### Density, bulk modulus, Young's modulus and mean nearest-neighbour distance of crystals of space group I4/mmm

Listed below are 6 crystals of space group I4/mmm together with their density, bulk modulus, Young's modulus and mean nearest-neighbour distance. All values were obtained from PBE calculations performed in CP2K 2026.2.

```
crystal,density (g/cm³),bulk modulus (GPa),Young's modulus (GPa),mean nearest-neighbour distance (Å)
WGe2,11.680,168,310.66,2.7087
Bi4As,10.001,25,36.17,3.2278
TaSi2,8.937,180,337.83,2.6855
MoSi2,6.190,206,421.77,2.6101
CrN,6.107,244,394.05,2.0705
Zr2N2O,4.150,147,106.80,2.0550
```

In general, a higher density is accompanied by a larger mean nearest-neighbour distance, with some exceptions. WGe2 and Bi4As run against the tendency: with a density of 11.680 g/cm³ against 10.001 g/cm³, WGe2 has the higher density, whereas its mean nearest-neighbour distance, 2.7087 Å against 3.2278 Å, is smaller. As is usual for PBE, the volumes here are expected to be slightly larger than measured, and the densities slightly lower.